This table collects calculated density of states near the Fermi level and volume per atom for 14 crystals that contain silver. The calculations used PBEsol and were carried out in VASP.

\begin{tabular}{lrr}
\hline
crystal & DOS within 0.2 eV of the Fermi level (states/eV per atom) & volume per atom (Å³) \\
\hline
Cs2AgBiSb2 (P-4m2) & 0.20 & 37.97 \\
AlAgO3 (cubic perovskite) & 0.23 & 12.07 \\
Ag7Au (Pmm2) & 0.26 & 16.69 \\
In3Ag5 (Pm) & 0.27 & 18.90 \\
Ag2AuSn2 (Aea2) & 0.30 & 21.31 \\
Mn2CuAgP2 (Pmm2) & 0.31 & 13.22 \\
In2NiCu4Ag (Pm) & 0.38 & 14.12 \\
NiCu4AgSn2 (Amm2) & 0.38 & 14.33 \\
NiAg2Sn (Pmn2\_1) & 0.47 & 16.11 \\
AgSn2Pb2 (Ccc2) & 0.49 & 26.61 \\
Nb3Ag (P2/m) & 0.74 & 17.22 \\
Co3Ag2 (R-3m) & 0.87 & 13.03 \\
Co4Ag (C2) & 1.02 & 11.77 \\
K2AgWI6 (Fm-3m) & 1.07 & 36.21 \\
\hline
\end{tabular}

The data give no clear connection between density of states near the Fermi level and volume per atom. Across the table, Cs2AgBiSb2 is at the top end of the volume per atom range with 37.97 Å³, and Co4Ag is at the bottom end with 11.77 Å³.

Some of these crystals exist only on paper. Calculations of this kind do not tell whether all of them can be made.